**Results for crystals that contain cadmium: effective hole mass and band gap**

We calculated effective hole mass and band gap for 7 crystals that contain cadmium with r2SCAN+rVV10 in VASP 6.6.1, and the results are collected in the table below.

```
crystal      structure  hole mass (mₑ)  band gap (eV)
CaCdC2O6           R-3           2.005          4.243
Cd3Bi2S2Cl8       C2/m           1.768          2.994
Mg5CdPb6O12       I4mm           1.377          1.565
Mg3CdSeS3          R3m           0.624          2.920
ZnCdTe2          P-3m1           0.348          0.600
CdSn5S6             Pm           0.330          0.714
Cd5TeSe4         I-4m2           0.231          0.859
```

Sorting by effective hole mass mostly sorts by band gap as well: crystals with a larger effective hole mass generally show a larger band gap. ZnCdTe2 goes against this: its effective hole mass is larger than that of Cd5TeSe4 (0.348 mₑ against 0.231 mₑ), yet its band gap is smaller (0.600 eV against 0.859 eV).